**Calculated change in volume per atom and gap between filled and empty levels of sulfur-doped crystals**

The following entries cover 10 sulfur-doped crystals. Their change in volume per atom and gap between filled and empty levels are calculated values, obtained with r2SCAN in the unnamed plane-wave code.

| crystal | crystal structure | defect | change in volume (%) | gap between filled and empty levels (eV) |
|---|---|---|---|---|
| Sr3Si2Sb4 | C2/c | S-doped, cell of 36 atoms | −1.8 | 0.000 |
| Ga4PN3 | P-43m | S-doped, cell of 32 atoms | 3.7 | 0.000 |
| Sr2NbAlO6 | Fm-3m | S-doped, cell of 40 atoms | 3.9 | 2.931 |
| MgZn2O3 | Pmm2 | S-doped, cell of 48 atoms | 2.4 | 1.903 |
| K3I2Cl | P-3m1 | S-doped, cell of 24 atoms | −2.1 | 0.000 |
| PbTe | rock salt | S-doped, cell of 32 atoms | −0.5 | 1.024 |
| Sr2SnO4 | Cmce | S-doped, cell of 28 atoms | 5.7 | 2.727 |
| Cu3N | ReO3 type | S-doped, cell of 32 atoms | 0.3 | 0.000 |
| MgTa2O6 | P4_2/mnm | S-doped, cell of 36 atoms | 3.3 | 2.397 |
| Bi2SiO5 | Cmc2_1 | S-doped, cell of 32 atoms | 4.1 | 2.941 |

A larger change in volume per atom generally goes with a larger gap between filled and empty levels in this table, with some exceptions. The tendency does not hold for S-doped Ga4PN3 and S-doped PbTe. With a change in volume per atom of 3.7 %, S-doped Ga4PN3 exceeds S-doped PbTe (−0.5 %), while its gap between filled and empty levels of 0.000 eV is smaller than the 1.024 eV of S-doped PbTe.